**Volume per atom and density of elemental crystals**

In the table that follows, each of 18 elemental crystals is listed with its volume per atom and density, as calculated in CP2K 2026.2 with PBEsol.

| crystal | structure | volume per atom (Å³) | density (g/cm³) |
|---|---|---|---|
| C | Ia-3 | 5.559 | 3.59 |
| Cu | I4/mmm | 11.508 | 9.17 |
| Zn | fcc | 14.215 | 7.64 |
| Si | I4_1/amd | 15.139 | 3.08 |
| Mo | bcc | 15.523 | 10.26 |
| Ti | fcc | 16.739 | 4.75 |
| Al | bcc | 16.835 | 2.66 |
| Ag | fcc | 16.982 | 10.55 |
| Au | I4/mmm | 17.132 | 19.09 |
| Ga | Cmce | 19.297 | 6.00 |
| Li | fcc | 20.777 | 0.55 |
| Hf | Ibam | 22.007 | 13.47 |
| Se | P3_121 | 24.012 | 5.46 |
| In | bcc | 26.019 | 7.33 |
| Sn | fcc | 27.991 | 7.04 |
| Sn | Imma | 28.543 | 6.91 |
| Sb | R-3m | 31.367 | 6.45 |
| Sr | fcc | 53.992 | 2.69 |

The volume per atom is largest for Sr, at 53.992 Å³, and smallest for C, at 5.559 Å³. No clear connection between the volume per atom and the density can be read from these values. Density is the mean atomic mass divided by the volume per atom. With the mass in u and the volume in Å³, multiplying this ratio by 1.6605 gives the density in g/cm³. A similar volume per atom does not guarantee a similar density. For Al and Ag the volume per atom is 16.835 Å³ and 16.982 Å³, but the density is 2.66 g/cm³ and 10.55 g/cm³.